MACE 0.3.16 calculations at the MACE-MPA-0 level provide the Poisson's ratio, volume per atom and shear modulus listed here for 11 crystals that contain oxygen. Unlike the other columns, the mean atomic mass comes directly from the formula.

| crystal | structure | Poisson's ratio | mean atomic mass (u) | volume per atom (Å³) | shear modulus (GPa) |
|---|---|---|---|---|---|
| KLi3Nb4O12 | R3 | 0.3103 | 31 | 12.036 | 33.58 |
| SnSb2O6 | P-31m | 0.3289 | 51 | 14.861 | 36.20 |
| ScRu2BiO6 | R3 | 0.3985 | 55 | 12.326 | 37.35 |
| Ba2LaNbO6 | C2/m | 0.3376 | 60 | 16.674 | 43.29 |
| BaEuO2 | P4/mmm | 0.2455 | 80 | 19.541 | 45.54 |
| Li6BiSbO8 | P2 | 0.2580 | 31 | 10.297 | 48.43 |
| KLaRu2O6 | Amm2 | 0.3113 | 48 | 12.661 | 61.75 |
| MgZn6O7 | C2/m | 0.3254 | 38 | 10.111 | 69.66 |
| TiTaNb2O8 | Pmmm | 0.3435 | 45 | 11.897 | 73.39 |
| IrRuO4 | P-42_1m | 0.3498 | 60 | 11.034 | 82.46 |
| Hf3NbO8 | Pm-3m | 0.3251 | 63 | 10.825 | 104.38 |

Across the table, knowing the mean atomic mass of a crystal says little about its Poisson's ratio.